I computed the formation energy, minimum direct gap and volume per atom for 16 crystals that contain tin with optB88-vdW, using CP2K 2026.2, and collect the results in the following table. Unlike the other columns, the mean atomic mass comes from the formula and not from any calculation.

```
crystal                     formation energy (eV/atom)  minimum direct gap (eV)  mean atomic mass (u)  volume per atom (Å³)
KLiSn4I10 (I422)                                 -1.05                    1.504                   112                 38.81
SnBiSbTe4 (R3m)                                  -0.23                    0.353                   137                 35.42
CsSnCl3 (cubic perovskite)                       -1.67                    1.001                    72                 35.16
Sn4PbTe5 (I4/mmm)                                -0.34                    0.383                   132                 34.84
SnSb2Te4 (R-3m)                                  -0.18                    0.198                   125                 34.65
Sn5Te2SeS2 (I4mm)                                -0.40                    0.417                    99                 30.87
GeSn2Te2Se (P-3m1)                               -0.29                    0.250                   107                 30.55
SnCl4 (C2/c)                                     -1.04                    1.736                    52                 26.86
SnS (Pnma)                                       -0.62                    1.269                    75                 26.68
Sn5Se7S3 (P3m1)                                  -0.34                    0.540                    83                 26.26
ZrSn2Se3S3 (Cm)                                  -0.73                    0.527                    74                 25.61
SnSeS (P2/m)                                     -0.36                    0.749                    77                 25.50
ZrSnSe2S2 (P3m1)                                 -0.99                    1.290                    72                 25.21
Si7Ge4Sn3 (Cm)                                    0.10                    0.411                    60                 24.56
GeSn2Se3S3 (Cm)                                  -0.29                    0.584                    71                 24.32
SiGeSnN4 (Cm)                                    -0.13                    0.943                    39                 10.89
```

- The volume per atom ranges from 10.89 Å³ for SiGeSnN4 up to 38.81 Å³ for KLiSn4I10.
- Crystals with a higher mean atomic mass mostly have a larger volume per atom as well.
- The tendency does not hold for Sn5Se7S3 and CsSnCl3: although the mean atomic mass of Sn5Se7S3 (83 u) is higher than that of CsSnCl3 (72 u), the volume per atom of Sn5Se7S3 (26.26 Å³) is smaller than that of CsSnCl3 (35.16 Å³).

Whether all of these crystals can be made is not something these calculations show, and some exist only on paper.